Computed band gaps for crystals of space group P4/mmm that contain oxygen

The table below lists band gaps for 11 crystals of space group P4/mmm that contain oxygen, calculated with r2SCAN+rVV10 in the unnamed code. Before these calculations, all crystal structures were relaxed with PBEsol. The mean atomic mass is not a calculated result. It follows directly from the formula. Whether every crystal listed can be made is not something these calculations tell you. Some are known only as calculated structures.

| crystal | band gap (eV) | mean atomic mass (u) |
|---|---|---|
| La2ScAlO6 | 3.395 | 44.6 |
| BaHfAl2O6 | 2.536 | 46.6 |
| La2YAlO6 | 2.188 | 49.0 |
| BaSc2HfO6 | 1.952 | 50.2 |
| La2LuAlO6 | 1.484 | 57.6 |
| Ti2SnPbO6 | 1.456 | 51.8 |
| BaHfIn2O6 | 1.369 | 64.1 |
| BaHfFe2O6 | 0.000 | 52.4 |
| Ru2SnPb3O9 | 0.000 | 72.4 |
| BaHfTi2O6 | 0.000 | 50.8 |
| Ru2SnPbO6 | 0.000 | 62.4 |

There is an inverse tendency between band gap and mean atomic mass. Where the band gap is larger, the mean atomic mass is mostly lower. La2LuAlO6 goes against this: its band gap is larger than that of BaHfTi2O6 (1.484 eV against 0.000 eV), yet its mean atomic mass is higher (57.6 u against 50.8 u).